**Crystals of space group Cmm2 that contain copper, computed lattice parameter b and density**

This table holds calculated lattice parameter b and density for 9 crystals of space group Cmm2 that contain copper. The calculations used PBE as implemented in VASP.

```
crystal     b (Å)  density (g/cm³)
NbCu3Te2S2  8.083             5.47
VCu3Se2S2   7.982             4.53
Zn4CoCuHg4  8.343             9.46
Cu2Ag2SO    7.700             5.66
NbCu3Se2S2  8.109             4.70
TaCu3Se2S2  8.128             5.48
Co7Cu       8.094             9.01
In5CuSe4S4  8.306             4.67
Cu3AsSe2S2  7.822             4.95
```

Range of the density: from 4.53 g/cm³ for VCu3Se2S2 to 9.46 g/cm³ for Zn4CoCuHg4. Sorting by the density gives no recognizable order in the lattice parameter b. The 5 crystals that contain selenium have a mean density of 4.87 g/cm³, the others one of 7.40 g/cm³. Along VCu3Se2S2 4.53 g/cm³, NbCu3Se2S2 4.70 g/cm³, TaCu3Se2S2 5.48 g/cm³, one element moves down its group and the density grows each time.